Results for crystals that contain boron: formation energy and minimum direct gap

I used VASP with TM to calculate the formation energy and minimum direct gap for 6 crystals that contain boron. The table gives the values I obtained. I did not calculate the mean atomic mass, since it can be worked out from the chemical formula alone.

| crystal | structure | formation energy (eV/atom) | minimum direct gap (eV) | mean atomic mass (u) |
|---|---|---|---|---|
| B2SbP | P-4m2 | 0.1129 | 0.62 | 43.6 |
| B2AsP | P-4m2 | −0.2014 | 1.24 | 31.9 |
| BP | zinc blende | −0.3986 | 3.50 | 20.9 |
| BP | R-3m | −0.2986 | 2.45 | 20.9 |
| BP | wurtzite | −0.3893 | 2.78 | 20.9 |
| B2PN | P-4m2 | −0.2969 | 0.38 | 16.7 |

As far as I can see, the formation energy tends to be lower where the minimum direct gap is larger, with some exceptions. I noticed at least one case that does not fit. With 0.62 eV, the minimum direct gap of B2SbP is larger than the 0.38 eV of B2PN, but the formation energy of B2SbP is higher, at 0.1129 eV/atom against −0.2969 eV/atom. At the top of the range for formation energy is B2SbP with 0.1129 eV/atom, and at the bottom is BP (zinc blende) with −0.3986 eV/atom.